### Crystals of space group P4mm: minimum direct gaps

This table holds calculated minimum direct gaps for 12 crystals of space group P4mm. The method was HSE06, and the program was VASP 6.6.1. Before these calculations, all structures had been relaxed with r2SCAN. The mean atomic masses are fixed by the formulas and were not calculated.

\begin{tabular}{lrr}
\hline
crystal & mean atomic mass (u) & minimum direct gap (eV) \\
\hline
W3MoO12 & 52.47 & 1.13 \\
Na2Cu2TeSe & 63.27 & 1.26 \\
Sr2Au2SeSF2 & 89.78 & 1.33 \\
Rb2Cu2TeSe & 84.10 & 1.43 \\
K2Cu2TeSe & 68.64 & 1.52 \\
Li2Cu2TeSe & 57.92 & 1.77 \\
K2Mg2SbP & 46.59 & 1.84 \\
LaLuCu2Te2O2 & 91.02 & 2.16 \\
CaZrPb2O6 & 64.17 & 2.92 \\
HfPbO3 & 86.74 & 3.75 \\
HfTiPb2O6 & 73.68 & 3.92 \\
NaTi2BiO6 & 42.37 & 4.09 \\
\hline
\end{tabular}

Of all entries, NaTi2BiO6 has the largest minimum direct gap (4.09 eV) and W3MoO12 the smallest (1.13 eV). The table shows no clear tendency connecting mean atomic mass with minimum direct gap.